**A table of electron affinity and mean nearest-neighbour distance for sheets that contain sulfur**

Here we look at 12 sheets that contain sulfur. For each one, the table gives the electron affinity and mean nearest-neighbour distance, calculated with rVV10 using VASP.

```
crystal,form,electron affinity (eV),mean nearest-neighbour distance (Å)
SiS,2 layers,4.769,2.178
Hf2SeS3,single layer,5.202,2.586
TiS3,3 layers,5.224,2.270
HfS2,3 layers,5.270,2.568
MoSeS,2 layers,4.760,2.485
Zr2SeS3,single layer,5.361,2.605
SbS2,4 layers,3.969,2.356
SiS2,"parallel, S over S",5.334,2.336
ZrS3,single layer,4.956,2.365
Hf4SeS7,single layer,5.232,2.575
WMoTe3S,2 layers,4.268,2.603
GeS,single layer,3.348,2.452
```

If we compare the electron affinity with the mean nearest-neighbour distance, no clear pattern appears. Knowing one of them here does not tell us much about the other. The crystal with the largest mean nearest-neighbour distance is Zr2SeS3 (2.605 Å), and the one with the smallest mean nearest-neighbour distance is SiS (2.178 Å).